### Calculated density and volume per atom of crystals that contain oxygen

Ran 13 crystals that contain oxygen in VASP 6.6.1 with PBEsol+D3(BJ). The table lists the resulting density and volume per atom. Mean atomic mass here is a formula value, not an output of the runs.

| crystal | structure | density (g/cm³) | volume per atom (Å³) | mean atomic mass (u) |
|---|---|---|---|---|
| LaBiSe2O | P4/nmm | 7.4 | 23.4 | 104 |
| CoO | wurtzite | 6.1 | 10.2 | 37 |
| HfO2 | P4_2/mnm | 9.6 | 12.2 | 70 |
| CdO | rock salt | 8.4 | 12.7 | 64 |
| MnO2 | P-3m1 | 4.7 | 10.2 | 29 |
| ZnO | Cmmm | 6.1 | 11.0 | 41 |
| HfO2 | P4_2/nmc | 11.0 | 10.6 | 70 |
| TiO | NiAs type | 5.8 | 9.2 | 32 |
| CuO | P4_2/mmc | 6.3 | 10.5 | 40 |
| HfO2 | rutile | 9.6 | 12.2 | 70 |
| CO2 | I-42d | 3.2 | 7.5 | 15 |
| CoO | zinc blende | 6.1 | 10.1 | 37 |
| Al2O3 | Amm2 | 3.4 | 10.1 | 20 |

The density of HfO2 (P4_2/nmc) is the highest here, 11.0 g/cm³. That of CO2 is the lowest, 3.2 g/cm³. Most crystals here follow one pattern. The higher the mean atomic mass, the higher the density. A few break it.

Not all pairs follow. For LaBiSe2O, mean atomic mass is 104 u and density is 7.4 g/cm³. For HfO2 (P4_2/mnm), mean atomic mass is 70 u and density is 9.6 g/cm³. So the higher mean atomic mass comes with the lower density here. Why is LaBiSe2O less dense than HfO2 (P4_2/mnm), with heavier atoms? The volume per atom is 23.4 Å³ for LaBiSe2O and 12.2 Å³ for HfO2 (P4_2/mnm). Density is mean atomic mass divided by volume per atom. The extra volume outweighs the extra mass. Average density: 10.1 g/cm³ over the 3 crystals that contain hafnium, 5.8 g/cm³ over all others.